# Density of states near the Fermi level, mean nearest-neighbour distance and formation energy of crystals that contain copper, as calculated

For 18 crystals that contain copper we calculated the density of states near the Fermi level, mean nearest-neighbour distance and formation energy with LDA in CP2K, and the table collects the results. We didn't compute the mean atomic mass. It is set by the formula of each crystal.

| crystal | structure | mean atomic mass (u) | DOS within 0.2 eV of the Fermi level (states/eV per atom) | mean nearest-neighbour distance (Å) | formation energy (eV/atom) |
|---|---|---|---|---|---|
| NiCu2Ag3Sn2 | Pmm2 | 93.35 | 0.33 | 2.680 | 0.07 |
| CuAg2Sn | Pm | 99.50 | 0.27 | 2.773 | 0.06 |
| In3CuAg2Sn2 | Pm | 107.65 | 0.39 | 2.749 | 0.05 |
| Cu2Sn3 | P6_3/mmc | 96.64 | 0.38 | 2.610 | 0.05 |
| Al4Cu | Ccce | 34.29 | 0.34 | 2.425 | −0.01 |
| AlInCu | Fmmm | 68.45 | 0.34 | 2.615 | −0.04 |
| Al2Cu | P4/mmm | 39.17 | 0.27 | 2.467 | −0.06 |
| Al4Cu | I4/mmm | 34.29 | 0.34 | 2.654 | −0.08 |
| CdCu3S4 | P4mm | 53.91 | 0.34 | 2.313 | −0.11 |
| Al2NiCu4Ag | Pm | 59.34 | 0.34 | 2.513 | −0.20 |
| CuS | wurtzite | 47.80 | 0.70 | 2.199 | −0.33 |
| Cu2IBr3 | P-6m2 | 82.28 | 0.98 | 2.467 | −0.45 |
| K4CrCuS4 | I222 | 40.02 | 0.48 | 2.607 | −1.01 |
| ZnCuO2 | P-4m2 | 40.23 | 0.45 | 1.940 | −1.08 |
| CuSbI2F2 | P4mm | 79.52 | 0.10 | 2.421 | −1.18 |
| Mg2Cu3O5 | Imm2 | 31.92 | 0.72 | 1.923 | −1.40 |
| CuScO2 | P4/mmm | 35.12 | 0.28 | 2.007 | −2.14 |
| LaCuO3 | R-3c | 50.09 | 0.26 | 2.033 | −2.30 |

If you sort by mean nearest-neighbour distance, the formation energy tends to climb along with it. It is a tendency, not a strict rule. Not every pair fits. For K4CrCuS4 the mean nearest-neighbour distance is 2.607 Å and for Al4Cu (Ccce) it is 2.425 Å, so K4CrCuS4 is ahead there. Its formation energy, however, is lower: −1.01 eV/atom for K4CrCuS4, −0.01 eV/atom for Al4Cu (Ccce). Al4Cu (Ccce) (2.425 Å) and CuSbI2F2 (2.421 Å) are close in mean nearest-neighbour distance. In formation energy they are clearly apart, at −0.01 eV/atom and −1.18 eV/atom. Group the crystals into those that contain oxygen, 4 of them, and the others. The mean formation energy is −1.73 eV/atom for the first group and −0.23 eV/atom for the second.